# A survey of crystals that contain platinum: computed mean nearest-neighbour distance and effective hole mass

For 16 crystals that contain platinum, the mean nearest-neighbour distance and effective hole mass listed in the table are results of calculations carried out with the unnamed code at the r2SCAN level. The mean atomic mass requires no calculation, since it is fixed by the formula of each crystal.

```
crystal                 mean atomic mass (u)  mean nearest-neighbour distance (Å)  hole mass (mₑ)
HfPtSn (half-Heusler)                    164                               2.7474            0.38
Hf2AlPt2Sb (I-42d)                       149                               2.6667            0.53
ZrPtSn (half-Heusler)                    135                               2.7616            0.43
Zr2Hf4Ni3Pt3Ge6 (Pmm2)                   116                               2.5840            0.46
Zr4PdPt3Ge4 (P-43m)                      112                               2.6630            0.39
Sc2PdPtSb2 (P-4m2)                       106                               2.7420            0.25
Ti2Pt2SiGe (P-4m2)                        98                               2.5499            0.65
Ti2Pt2SiGe (R3m)                          98                               2.5357            0.65
Zr2NiPtGe2 (P-4m2)                        97                               2.5948            0.49
Ti4Pd3PtGe4 (P-43m)                       83                               2.5630            0.73
Cs2PtCl6 (Fm-3m)                          75                               2.6339            3.63
PtSnS4 (Imma)                             74                               2.4261            0.69
SrPtS2O (Cmcm)                            73                               2.3858            2.01
Zr2PtSnS8 (C2/m)                          63                               2.4746            0.75
CoPtCl6 (R-3)                             58                               2.3601            2.23
SrPtTeO6 (P312)                           56                               2.0173            3.19
```

In most of these crystals a higher mean atomic mass is matched by a smaller effective hole mass, although this holds as a tendency rather than a rule. A counterexample is provided by Hf2AlPt2Sb, whose mean atomic mass is higher than that of Sc2PdPtSb2 (149 u against 106 u) while its effective hole mass is larger (0.53 mₑ against 0.25 mₑ). A similar exception appears for Cs2PtCl6 and Zr2PtSnS8. Here Cs2PtCl6 shows the higher mean atomic mass (75 u versus 63 u), and yet the effective hole mass of Cs2PtCl6, 3.63 mₑ, is larger than the 0.75 mₑ obtained for Zr2PtSnS8. A similar mean atomic mass does not guarantee a similar effective hole mass: Cs2PtCl6 and PtSnS4, with 75 u and 74 u, have effective hole masses of 3.63 mₑ and 0.69 mₑ. The largest effective hole mass in the set belongs to Cs2PtCl6 (3.63 mₑ), and the smallest to Sc2PdPtSb2 (0.25 mₑ).